**Crystals of three elements: mean nearest-neighbour distance and density**

Using VASP with r2SCAN, we calculated the mean nearest-neighbour distance and density of 7 crystals of three elements. The table summarises these values. We should keep in mind that the mean atomic mass comes from the formula alone, not from the calculations.

```
crystal          structure  mean nearest-neighbour distance (Å)  density (g/cm³)  mean atomic mass (u)
TiSi2O6               C2/c                               1.6448              3.2                  22.2
Zr3TiS8               Pmm2                               2.4387              3.3                  48.2
MgVO3     cubic perovskite                               2.0182              4.0                  24.6
SiSnP2               I-42d                               2.4002              4.0                  52.2
Ta3NbS10              Pmm2                               2.3474              5.0                  68.3
ZnSnO2                  Pm                               2.0561              5.9                  54.0
TaCu3Se4             I-42m                               2.4152              6.5                  85.9
```

- The highest density in the table belongs to TaCu3Se4 (6.5 g/cm³). The lowest density belongs to TiSi2O6 (3.2 g/cm³).
- There is a general tendency for the density to be higher in crystals whose mean atomic mass is higher.
- Compare Zr3TiS8 with MgVO3. Although the mean atomic mass of Zr3TiS8 (48.2 u) is higher than that of MgVO3 (24.6 u), the density of Zr3TiS8 (3.3 g/cm³) is lower than that of MgVO3 (4.0 g/cm³).
- Why is Zr3TiS8 less dense than MgVO3 when its atoms are heavier? Density is the mean atomic mass over the volume per atom, and the volume per atom of Zr3TiS8 is 24.252 Å³, against 10.359 Å³ for MgVO3. The larger volume fully accounts for the lower density.